## Crystals of space group R-3m that contain carbon: calculated density, transverse speed of sound, Young's modulus and Poisson's ratio

The density, transverse speed of sound, Young's modulus and Poisson's ratio of 10 crystals of space group R-3m that contain carbon were calculated with PET-OMat-S in UPET, and the results are collected in the following table.

```
crystal,density (g/cm³),transverse speed of sound (km/s),Young's modulus (GPa),Poisson's ratio
ScTaC2,8.81,4.42,413.28,0.20
ScNbC2,5.65,5.34,388.48,0.21
Zr3TaC4,8.33,4.56,417.73,0.21
YNbC2,6.42,4.64,335.24,0.21
ScVC2,4.72,5.69,372.46,0.22
Zr4HfC2N3,8.14,4.26,365.45,0.24
TiCr4C5,5.98,5.28,414.60,0.24
Ta5Al2C3,11.90,3.24,310.67,0.25
Hf5CN4,13.46,3.31,370.08,0.25
Mn6GaInC2,7.74,2.94,171.90,0.28
```

The transverse speed of sound and the density tend to move in opposite directions: where the transverse speed of sound is higher, the density is usually lower. ScTaC2 and Mn6GaInC2 go against this tendency. ScTaC2 has the higher transverse speed of sound (4.42 km/s against 2.94 km/s), yet its density is higher: 8.81 g/cm³ against 7.74 g/cm³. If we split the table, the 3 crystals that contain scandium come to a mean density of 6.39 g/cm³, and the remaining ones to 8.85 g/cm³. The density ranges from 4.72 g/cm³ for ScVC2 up to 13.46 g/cm³ for Hf5CN4. The density increases steadily through the series ScVC2 4.72 g/cm³, ScNbC2 5.65 g/cm³, ScTaC2 8.81 g/cm³, in which one element descends its group of the periodic table.